**Electron affinity, mean nearest-neighbour distance and band gap of films with (10-10) faces: calculated values**

I calculated the electron affinity, mean nearest-neighbour distance and band gap of 6 films with (10-10) faces with PW91, using SIESTA 5.4.2, and the values are collected below.

```json
[
  {"crystal": "BaNaP(10-10)", "crystal structure": "P-62m", "film": "20.4 Å", "electron affinity (eV)": 0.871, "mean nearest-neighbour distance (Å)": 3.0929, "band gap (eV)": 0.8},
  {"crystal": "Rb2SnF6(10-10)", "crystal structure": "P-3m1", "film": "10.7 Å", "electron affinity (eV)": 2.422, "mean nearest-neighbour distance (Å)": 2.2251, "band gap (eV)": 4.9},
  {"crystal": "KAgBr2(10-10)", "crystal structure": "P-3m1", "film": "14.7 Å", "electron affinity (eV)": 3.251, "mean nearest-neighbour distance (Å)": 2.9848, "band gap (eV)": 2.2},
  {"crystal": "Zn3TeS2(10-10)", "crystal structure": "–", "film": "10 Å, Te at the surface", "electron affinity (eV)": 3.349, "mean nearest-neighbour distance (Å)": 2.3819, "band gap (eV)": 0.9},
  {"crystal": "ZnS(10-10)", "crystal structure": "–", "film": "10 Å, S at the surface", "electron affinity (eV)": 3.584, "mean nearest-neighbour distance (Å)": 2.3023, "band gap (eV)": 2.5},
  {"crystal": "ZnO(10-10)", "crystal structure": "wurtzite", "film": "8.5 Å", "electron affinity (eV)": 4.716, "mean nearest-neighbour distance (Å)": 1.9333, "band gap (eV)": 1.2}
]
```

The electron affinity ranges from 0.871 eV for BaNaP(10-10) to 4.716 eV for ZnO(10-10). In general, where the mean nearest-neighbour distance is larger, the electron affinity tends to be smaller. An exception to this tendency: Zn3TeS2(10-10) has a mean nearest-neighbour distance of 2.3819 Å, above the 2.2251 Å of Rb2SnF6(10-10), but its electron affinity (3.349 eV) is larger than that of Rb2SnF6(10-10) (2.422 eV). For the 3 crystals that contain zinc, the electron affinity averages 3.883 eV, while the others average 2.181 eV.